## Table of crystals that contain calcium with their formation energy, volume per atom, maximum zone-centre phonon frequency without LO shift and minimum optical phonon frequency

The table lists the formation energy, volume per atom, maximum zone-centre phonon frequency without LO shift and minimum optical phonon frequency of 12 crystals that contain calcium, calculated with r2SCAN in the unnamed plane-wave code.

| crystal | formation energy (eV/atom) | volume per atom (Å³) | max. phonon at Γ, no LO shift (cm⁻¹) | min. optical phonon at Γ (cm⁻¹) |
|---|---|---|---|---|
| Ca2GaAgTe4 (I-42m) | -0.93 | 37.30 | 208 | 29.4 |
| Ca6SnBiN2 (Fm-3m) | -1.08 | 23.28 | 397 | 83.9 |
| CaGa2 (P6_3/mmc) | -0.60 | 20.99 | 240 | 107.5 |
| CsCaF3 (cubic perovskite) | -3.74 | 18.43 | 370 | 94.4 |
| Ca2Nb2O7 (C2/m) | -3.17 | 15.99 | 879 | 81.0 |
| CaFe2P2 (I4/mmm) | -0.73 | 14.35 | 425 | 190.5 |
| CaZr2PbO6 (P4/mmm) | -3.03 | 14.13 | 792 | -157.2 |
| BaCaSn2O6 (Amm2) | -2.40 | 13.60 | 788 | -78.3 |
| CaBiAsO6 (P312) | -1.67 | 13.10 | 663 | 106.5 |
| CaNbO3 (cubic perovskite) | -2.97 | 12.77 | 655 | -86.3 |
| CaTiO3 (P4mm) | -3.40 | 11.74 | 663 | 142.9 |
| Ca2ZnWO6 (I4/m) | -2.67 | 11.71 | 860 | -139.2 |

The lowest maximum zone-centre phonon frequency without LO shift belongs to Ca2GaAgTe4 (208 cm⁻¹), the highest maximum zone-centre phonon frequency without LO shift to Ca2Nb2O7 (879 cm⁻¹). The maximum zone-centre phonon frequency without LO shift and the volume per atom tend to move in opposite directions: a higher maximum zone-centre phonon frequency without LO shift usually comes with a smaller volume per atom.

Compare Ca2Nb2O7 with CaNbO3: the maximum zone-centre phonon frequency without LO shift is 879 cm⁻¹ for Ca2Nb2O7 and 655 cm⁻¹ for CaNbO3, while the volume per atom is 15.99 Å³ and 12.77 Å³. So the crystal with the higher maximum zone-centre phonon frequency without LO shift here has the larger volume per atom. On average, the maximum zone-centre phonon frequency without LO shift is 757 cm⁻¹ for the 7 crystals that contain oxygen and 328 cm⁻¹ for the rest. The table lists imaginary frequencies as negative numbers. Any such value shows that the structure, as given, is not stable.